We report calculated lattice parameter a and minimum direct gap for 14 crystals of space group C2 that contain oxygen. Calculations used r2SCAN in GPAW 26.7.0. Unlike the other columns, the mean atomic mass follows from the chemical formula rather than from calculation.

| crystal | a (Å) | minimum direct gap (eV) | mean atomic mass (u) |
|---|---|---|---|
| YScSi2O7 | 6.72 | 5.54 | 27.46 |
| B3AsO6 | 6.98 | 5.47 | 20.33 |
| Si2GeCO8 | 6.54 | 5.40 | 22.40 |
| LuScSi2O7 | 6.66 | 5.39 | 35.28 |
| LuYSi2O7 | 6.83 | 5.39 | 39.28 |
| ZrSi2GeO8 | 7.34 | 5.29 | 29.00 |
| HfSi2GeO8 | 7.37 | 5.22 | 36.27 |
| SiGeO4 | 8.97 | 5.12 | 27.45 |
| TiSi2O6 | 9.31 | 4.89 | 22.23 |
| YInSi2O7 | 6.78 | 4.40 | 33.81 |
| Si2SnO6 | 9.21 | 4.39 | 30.10 |
| Ti2GeO6 | 9.00 | 4.35 | 29.37 |
| Si2GeSnO8 | 7.10 | 4.17 | 31.29 |
| BaSr2Sn3O6 | 9.93 | 0.37 | 63.72 |

The data show a general trend of minimum direct gap falling with increasing lattice parameter a. For ZrSi2GeO8 and YInSi2O7 the trend does not hold: ZrSi2GeO8 has the larger lattice parameter a (7.34 Å, 6.78 Å for YInSi2O7), and its minimum direct gap of 5.29 eV is larger than the 4.40 eV of YInSi2O7. For the subset of 3 crystals that contain yttrium, the mean lattice parameter a is 6.78 Å. For the remaining crystals it is 8.04 Å.